I ran PBE+D3(BJ) calculations in GPAW for 9 point defects in crystals that contain sulfur, and the table gives the distance to the site's neighbours and change in volume per atom that came out of them.

| crystal | crystal structure | defect | mean distance to neighbours (Å) | change in volume (%) |
|---|---|---|---|---|
| MoS2 | P6_3/mmc | 25% P | 2.44 | -2.367 |
| ZrHfSe3S | P3m1 | As-doped, cell of 24 atoms | 2.66 | -1.540 |
| Ga4Se3S | P3m1 | 25% Si | 2.40 | -0.411 |
| NbVW2S8 | Pmm2 | 12.5% As | 2.68 | 0.263 |
| BPS4 | I222 | 25% Ge | 2.22 | 0.581 |
| TaS2 | P6_3/mmc | 25% Cl | 2.52 | 0.694 |
| NbWS4 | P-6m2 | 25% Sc | 2.50 | 1.594 |
| TaMoSeS3 | P3m1 | In-doped, cell of 24 atoms | 2.58 | 2.204 |
| Be3CS | P3m1 | 25% Cl, −1.2% biaxial strain in the (0001) plane | 2.17 | 12.241 |

As far as this table goes, the change in volume per atom does not follow the distance to the site's neighbours in any recognisable way. Of all the crystals here, NbVW2S8 with 12.5% As has the largest distance to the site's neighbours (2.68 Å), while Be3CS with 25% Cl has the smallest (2.17 Å).